We calculated the formation energy, density and mean nearest-neighbour distance of 8 crystals of two elements with PET-OMat-S, using UPET 0.3.1, and collected the results in this table.

```
crystal,formation energy (eV/atom),density (g/cm³),mean nearest-neighbour distance (Å)
TiNb5 (P2/m),0.01,7.83,2.826
Si5Ge (I-4m2),0.01,2.82,2.379
Pt2Ge (P6_3/mmc),-0.25,16.00,2.595
Ta3N5 (Cmcm),-1.11,9.77,2.005
Ta2N (R-3m),-0.76,15.47,2.190
Rh3Ru (Cu3Au type),0.04,12.19,2.703
Al3Ru (P4_2/mnm),-0.48,4.30,2.454
LiZr (P4/nmm),0.08,3.75,3.022
```

- The formation energy and the mean nearest-neighbour distance mostly move together, so a higher formation energy usually means a larger mean nearest-neighbour distance.
- Not every pair fits. The formation energy of Si5Ge is higher than that of Pt2Ge (0.01 eV/atom against -0.25 eV/atom), and still the mean nearest-neighbour distance of Si5Ge is smaller (2.379 Å against 2.595 Å).
- The formation energy ranges from -1.11 eV/atom for Ta3N5 up to 0.08 eV/atom for LiZr.